The table lists the maximum zone-centre phonon frequency without LO shift, density and formation energy of 13 crystals of three elements, calculated with SevenNet-0 in SevenNet 0.13.0.

```
crystal,structure,"max. phonon at Γ, no LO shift (cm⁻¹)",density (g/cm³),formation energy (eV/atom)
ZrNiSi2,Pmn2_1,373,5.93,-0.6462
Rb2Sn2O3,R-3m,613,4.35,-1.4593
Li2TaSe2,P-4m2,484,5.68,-0.5019
Si4Ge5Pb,Imm2,387,4.72,0.1034
MgNb2Se6,P4_2/mnm,246,5.04,-0.6655
MnWSn,P6_3/mmc,241,11.66,0.5401
Li3OF,Pm-3m,753,1.87,-2.0781
Al3InO6,R3,681,4.99,-2.6247
La5YO9,P3m1,506,6.35,-3.4658
Ta4CoRu,P4/mmm,172,13.29,0.0979
Ge3SnSe4,Cmmm,150,5.59,-0.2528
BaInH3,cubic perovskite,390,5.29,-0.1357
HfFeIr6,Fm-3m,186,19.51,-0.3561
```

Of all entries, the maximum zone-centre phonon frequency without LO shift is highest for Li3OF, at 753 cm⁻¹, and lowest for Ge3SnSe4, at 150 cm⁻¹. Where the maximum zone-centre phonon frequency without LO shift is higher, the formation energy is usually lower. Si4Ge5Pb has a higher maximum zone-centre phonon frequency without LO shift than HfFeIr6, 387 cm⁻¹ against 186 cm⁻¹, but a higher formation energy, 0.1034 eV/atom against -0.3561 eV/atom. This runs against the trend. Splitting the table into the 4 crystals that contain oxygen and the rest gives mean maximum zone-centre phonon frequencies without LO shift of 638 cm⁻¹ and 292 cm⁻¹.